Properties of crystals that contain oxygen: band gaps

The following entries cover 8 crystals that contain oxygen. Their band gaps are calculated values, obtained with PBE+SOC in SIESTA. Structural relaxation had been carried out earlier with LDA. The mean atomic mass requires no calculation beyond the formula itself.

```
crystal  structure  mean atomic mass (u)  band gap (eV)
GeSnO4        Cmmm                    43           1.02
PbTiO3        P4mm                    61           1.58
TiSnO4        Cmmm                    38           1.73
BaTiO3        P4mm                    47           1.85
SrTiO3        P4mm                    37           1.88
ZrSnO4        Cmmm                    46           2.15
CaTiO3        P4mm                    27           2.20
HfSnO4        Cmmm                    60           2.36
```

In this table the largest band gap belongs to HfSnO4 (2.36 eV) and the smallest to GeSnO4 (1.02 eV). Sorting the crystals by mean atomic mass leaves the band gap without any clear pattern.